Elastic constant C12, density of states near the Fermi level and elastic constant C11 across crystals that contain thallium

The table lists elastic constant C12, density of states near the Fermi level and elastic constant C11 for 10 crystals that contain thallium, calculated at the PBEsol level with VASP.

| crystal | structure | C12 (GPa) | DOS within 0.2 eV of the Fermi level (states/eV per atom) | C11 (GPa) |
|---|---|---|---|---|
| NaIn2TlC2 | P-6m2 | 76.87 | 0.2 | 119.6 |
| LiTlGe | P6_3mc | 42.36 | 0.2 | 73.9 |
| Li2TlCd | F-43m | 34.07 | 0.3 | 46.2 |
| KIn2TlC2 | P-6m2 | 68.63 | 0.2 | 128.7 |
| LaTl | CsCl type | 50.41 | 0.9 | 62.4 |
| Cr2Tl | I4/mmm | 104.85 | 0.9 | 293.1 |
| LiTl | Fd-3m | 33.69 | 0.3 | 27.9 |
| Tl2WCl6 | Fm-3m | 17.27 | 1.1 | 29.0 |
| Zr3Tl | Pm-3n | 56.63 | 1.0 | 212.8 |
| TlPd3 | I4/mmm | 123.97 | 0.4 | 214.8 |

Averaged over the 3 crystals that contain lithium, the density of states near the Fermi level is 0.3 states/eV per atom. The remaining crystals average 0.7 states/eV per atom. Across the table, the density of states near the Fermi level gives little indication of the elastic constant C12.